## A table of formation energy, mean nearest-neighbour distance and minimum direct gap for crystals of four elements

In this example we consider 17 crystals of four elements. For each of them the formation energy, mean nearest-neighbour distance and minimum direct gap were calculated at the PBEsol level using VASP, and the results are collected in the following table.

```
crystal     structure  formation energy (eV/atom)  mean nearest-neighbour distance (Å)  minimum direct gap (eV)
LiLaW2O8          I-4                     −2.5605                                1.907                    4.059
BaTlSiH          P3m1                     −0.2477                                2.369                    0.180
SrZnTeSe          R3m                     −0.9711                                2.865                    1.187
CsInMo2O8       P-3m1                     −2.0456                                1.911                    4.162
YCu3Bi2O6        C2/m                     −1.4103                                1.939                    1.609
BaGaBO4          Pnma                     −2.5221                                1.683                    3.758
AlGa4InP6        P3m1                     −0.3794                                2.367                    0.954
Cs2SnI4Br2       Imm2                     −1.2168                                3.036                    0.214
ZnAl4CdO8          Cm                     −2.4695                                1.912                    1.984
ScGaIn2As4       P3m1                     −0.3406                                2.565                    0.216
Y4ZnN4O         P-43m                     −1.2408                                2.045                    0.444
Cs2LiBiCl6     P4/mmm                     −1.5858                                2.812                    1.311
Mg2Be4P3N          Cm                     −0.5077                                2.055                    0.553
Ti2SnPb3O9       Cmm2                     −2.1070                                2.030                    2.266
Sr3TiSnO7        I4mm                     −2.8157                                2.119                    2.257
GaSnBO4          Pnma                     −2.0112                                1.654                    3.017
Sr2YVO6         Fm-3m                     −3.0075                                2.098                    1.473
```

Of the crystals in the table, CsInMo2O8 has the largest minimum direct gap, 4.162 eV, and BaTlSiH has the smallest, 0.180 eV. The table suggests an inverse connection between minimum direct gap and mean nearest-neighbour distance. Crystals with a larger minimum direct gap usually show a smaller mean nearest-neighbour distance. The tendency does not hold for every pair. Compare Cs2LiBiCl6 and Y4ZnN4O: Cs2LiBiCl6 has the larger minimum direct gap (1.311 eV against 0.444 eV), while its mean nearest-neighbour distance is larger (2.812 Å against 2.045 Å).